Calculated outward shift of the neighbours and maximum gap near the Fermi level of silicon vacancies

The following table gathers calculated outward shift of the neighbours and maximum gap near the Fermi level for 9 silicon vacancies. The calculations were performed in VASP at the PBEsol level.

| crystal | crystal structure | defect | mean outward shift of neighbours (Å) | max. gap near the Fermi level (eV) |
|---|---|---|---|---|
| SiO2 | P3_221 | Si vacancy, cell of 26 atoms | -0.151 | 3.83 |
| Si2GeN4 | Pm | Si vacancy (site 4 of 4), cell of 27 atoms | 0.159 | 2.62 |
| MgSiN2 | I-42d | Si vacancy, cell of 31 atoms | 0.335 | 2.26 |
| Mg2SiGeN4 | I-4 | Si vacancy, cell of 39 atoms | 0.355 | 2.20 |
| Ge2SiN4 | P2_1/m | Si vacancy, cell of 27 atoms | 0.060 | 2.05 |
| SiGeO4 | P2_1 | Si vacancy, cell of 23 atoms | -0.253 | 2.01 |
| TiSi4C5 | R3m | Si vacancy (site 1 of 4), cell of 39 atoms | 0.301 | 0.77 |
| Si5SnC6 | P3m1 | Si vacancy (site 1 of 5), cell of 47 atoms | 0.244 | 0.64 |
| SiC | P3m1 | Si vacancy (site 3 of 5), cell of 39 atoms | 0.263 | 0.40 |

Of the crystals in the table, the Si vacancy in Mg2SiGeN4 has the largest outward shift of the neighbours, at 0.355 Å, and the Si vacancy in SiGeO4 the smallest, at -0.253 Å. As far as these crystals are concerned, the outward shift of the neighbours and the maximum gap near the Fermi level seem to vary independently.